We calculated the mean nearest-neighbour distance, maximum zone-centre phonon frequency without LO shift and minimum optical phonon frequency of 12 crystals of space group P-4m2. The method was SevenNet-l3i5, and the program was SevenNet. The results fill the table below. The mean atomic mass is simply worked out from the chemical formula, not from the calculations.

```
crystal,mean nearest-neighbour distance (Å),mean atomic mass (u),"max. phonon at Γ, no LO shift (cm⁻¹)",min. optical phonon at Γ (cm⁻¹)
GeSnC14,1.670,22.5,1067.34,160.27
TiAlP2,2.409,34.2,376.84,115.43
Sc2MnFeSi2,2.512,42.8,356.78,110.46
HfSnN2F2,2.103,60.5,608.96,84.06
In2SbP,2.689,95.6,303.44,56.01
ZrSnSe4,2.709,87.6,191.96,40.74
LiAgSnN2,2.173,52.3,572.67,-54.61
Hf3TiS8,2.526,70.0,369.99,-62.08
ZrHfTa2O8,2.038,63.3,595.33,-63.90
Bi2SCl2O,2.785,89.5,368.30,-88.57
Li4Ti2SiSnO10,1.843,23.9,876.31,-95.33
YNbS2O2,2.312,46.3,390.16,-188.85
```

In most cases, the crystal with the higher maximum zone-centre phonon frequency without LO shift has the smaller mean nearest-neighbour distance. The tendency does not hold for Bi2SCl2O and In2SbP. With 368.30 cm⁻¹ against 303.44 cm⁻¹, Bi2SCl2O has the higher maximum zone-centre phonon frequency without LO shift, but with 2.785 Å against 2.689 Å, its mean nearest-neighbour distance is larger. Look for negative numbers among the phonon frequencies. Each one stands for an imaginary frequency. Its presence means this form of the crystal is not stable.